A table of band gaps for crystals that contain indium

For 9 crystals that contain indium, the table gives the band gaps. These are calculated values, obtained with rev-vdW-DF2 in VASP. The structures used here come from an earlier relaxation with PBE+D3(BJ). Note that the mean atomic mass comes from the formula alone, not from the calculations.

\begin{tabular}{lrr}
\hline
crystal & band gap (eV) & mean atomic mass (u) \\
\hline
InS (C2/m) & 0.668 & 73.4 \\
In2Se3 (Pnma) & 0.686 & 93.3 \\
InS (P-6m2) & 0.621 & 73.4 \\
Ga5InTe6 (Cm) & 0.617 & 102.4 \\
Ga7InTe3Se5 (P3m1) & 0.175 & 86.3 \\
TaInF5 (Immm) & 0.000 & 55.8 \\
Ga3InSe4 (P3m1) & 0.436 & 80.0 \\
GaIn3S4 (Cm) & 0.709 & 67.8 \\
InSbTe2Se (Cm) & 0.000 & 114.2 \\
\hline
\end{tabular}

The mean atomic mass and the band gap do not show any clear connection across these crystals. The mean band gap is 0.666 eV for the 3 crystals that contain sulfur and 0.319 eV for all others.